We report the effective hole mass and band gap of 9 crystals that contain zinc. All values were computed with AM05 in VASP 6.6.1. Structural relaxation preceded these calculations and used r2SCAN.

| crystal | structure | hole mass (mₑ) | band gap (eV) |
|---|---|---|---|
| Zn4Te3S | Cm | 0.235 | 0.682 |
| MgZn3O4 | Cmc2_1 | 0.708 | 1.388 |
| Mg2ZnCd5O8 | Cm | 0.512 | 0.555 |
| ZnCdSe2 | P-4m2 | 0.180 | 0.766 |
| Zn2Ge2SbP3 | C2 | 0.149 | 0.674 |
| MgZnCd2O4 | Cmc2_1 | 0.509 | 0.654 |
| Mg2Zn5CdO8 | P1 | 0.705 | 1.116 |
| MgTiZnSnO6 | R3 | 1.492 | 2.811 |
| ZnMoO4 | I4_1/a | 3.247 | 1.664 |

At 3.247 mₑ, ZnMoO4 shows the largest effective hole mass of the set. Zn2Ge2SbP3 shows the smallest, with 0.149 mₑ. We observe a positive trend between the effective hole mass and the band gap. Exceptions may occur. An exception appears for Mg2ZnCd5O8 and ZnCdSe2. Their effective hole masses are 0.512 mₑ and 0.180 mₑ, so the effective hole mass of Mg2ZnCd5O8 is larger. Their band gaps are 0.555 eV and 0.766 eV, so the band gap of Mg2ZnCd5O8 is smaller. Averaged over the 6 crystals that contain oxygen, the effective hole mass is 1.196 mₑ. The other crystals give a mean of 0.188 mₑ.